For 18 crystals of space group Pmm2, the formation energy and density were calculated with PET-MAD-S 1.6 using UPET, and the results are collected in the table below.

```
crystal       formation energy (eV/atom)  density (g/cm³)
Ba2ZrTiSe6                       -1.7900              5.3
Ba2HfTiSe6                       -1.7809              5.9
Ti2Mo2CN3                        -1.0291              7.2
KYPt2P2                          -0.9926              7.8
KYPt2Sb2                         -0.7888              8.7
ZrTi2NbSi4                       -0.4879              5.1
Zr3TaSi3Ge                       -0.4486              7.1
TiTaNb2Si4                       -0.3568              7.0
Al2In2Sb2AsP                     -0.3262              4.7
TiCdSeC                          -0.2465              5.3
ZnCd2Pd                          -0.2324              9.5
YAl3Sb4                          -0.1926              4.5
Cd3SbP                           -0.0297              6.0
Ag3Au                            -0.0293             12.3
Si3Ge5                            0.0059              4.3
Zn5Cd3                            0.0660              8.0
Cd3Cu5                            0.1342              9.1
Si3Ge2PbC2                        0.3923              5.3
```

No clear trend links the formation energy to the density across this set. Averaged over the 3 crystals that contain selenium, the formation energy is -1.2725 eV/atom. The remaining crystals average -0.2877 eV/atom. At 0.3923 eV/atom, the formation energy of Si3Ge2PbC2 is the highest in the set. At the other end, Ba2ZrTiSe6 has a formation energy of -1.7900 eV/atom.